For 12 crystals of space group P4/nmm, the mean nearest-neighbour distance and density were calculated with PBE using Quantum ESPRESSO 7.5, and the values are given below. The mean atomic mass in the table is not a result of the calculations but follows from the formula.

```
crystal   mean nearest-neighbour distance (Å)  mean atomic mass (u)  density (g/cm³)
Bi                                      3.280                208.98            9.910
Hf2Sb                                   2.901                159.58           11.956
ZrInCuBi                                2.887                119.64            9.291
SrZnSbF                                 2.645                 73.44            5.463
CaMnSi                                  2.600                 41.03            3.402
HfSiS                                   2.600                 79.55            7.879
SrZnAsF                                 2.548                 61.73            5.210
CaBe2Ge2                                2.495                 40.67            4.213
SrZnPF                                  2.493                 50.74            4.541
TaAlN                                   2.321                 73.98            9.210
SrZnNF                                  2.303                 46.50            5.268
LaNiBN                                  1.900                 55.60            7.033
```

Where the mean nearest-neighbour distance is larger, the mean atomic mass is mostly higher too. This tendency is not followed by CaMnSi and TaAlN. Although CaMnSi has the larger mean nearest-neighbour distance (2.600 Å, compared with 2.321 Å for TaAlN), its mean atomic mass of 41.03 u is lower than the 73.98 u of TaAlN. A deviation of the same kind is observed for CaBe2Ge2 relative to LaNiBN. The mean nearest-neighbour distance of CaBe2Ge2 is larger, at 2.495 Å against 1.900 Å, but a lower mean atomic mass is obtained for it (40.67 u against 55.60 u). The largest mean nearest-neighbour distance in the table is found for Bi (3.280 Å), the smallest for LaNiBN (1.900 Å).